Below are 9 single layers. For each one the table gives the minimum direct gap and ionisation energy, as calculated with HSE06 in VASP. Structure relaxation was done separately, with LDA, ahead of the calculations reported here.

| crystal | minimum direct gap (eV) | ionisation energy (eV) |
|---|---|---|
| ZnCd2Cl6 | 5.8 | 8.720 |
| ZrSnS4 | 1.9 | 7.133 |
| ZrSe2 | 1.9 | 5.947 |
| ZrO2 | 6.7 | 8.928 |
| GeSeS | 1.0 | 6.084 |
| MoSe2 | 2.2 | 5.723 |
| ZrHfSeS3 | 1.5 | 6.434 |
| TiPbBr6 | 2.4 | 7.157 |
| ZrS2 | 2.6 | 6.889 |

The highest ionisation energy in the table belongs to ZrO2 (8.928 eV). The lowest ionisation energy belongs to MoSe2 (5.723 eV). Crystals with a larger minimum direct gap tend to have a higher ionisation energy as well, though there are exceptions.

Exceptions exist. For MoSe2, the minimum direct gap is 2.2 eV and the ionisation energy 5.723 eV, for ZrHfSeS3 they are 1.5 eV and 6.434 eV, so the minimum direct gap of MoSe2 is larger while its ionisation energy is lower. Splitting the table, the 4 entries that contain selenium come out at a mean ionisation energy of 6.047 eV, compared with 7.765 eV for the remainder.